Crystals of space group Imm2: mean nearest-neighbour distance and density

The mean nearest-neighbour distance and density given here for 8 crystals of space group Imm2 were obtained by calculation, using PET-OMat-S as implemented in UPET. The mean atomic mass needs no calculation. It is given by the formula of each crystal.

```
crystal   mean nearest-neighbour distance (Å)  mean atomic mass (u)  density (g/cm³)
HfNb3N4                                2.2245                 64.15            9.599
Ti2VMoN2                               2.0006                 45.11            6.193
SrGa2In2                               2.9036                 91.34            5.787
GeSn                                   2.6072                 95.67            5.291
Ge5Sn                                  2.5262                 80.31            5.146
GaIn4P5                                2.5012                 68.39            4.500
TiV3O8                                 1.9275                 27.39            4.374
ZrSiO4                                 1.7137                 30.55            2.089
```

SrGa2In2 has the largest mean nearest-neighbour distance in this set, 2.9036 Å, while ZrSiO4 has the smallest, 1.7137 Å. In most cases, a crystal whose mean atomic mass is higher also has a mean nearest-neighbour distance that is larger, although there are exceptions. Compare GeSn with SrGa2In2. Although GeSn has the higher mean atomic mass (95.67 u, against 91.34 u for SrGa2In2), its mean nearest-neighbour distance of 2.6072 Å is smaller than the 2.9036 Å of SrGa2In2.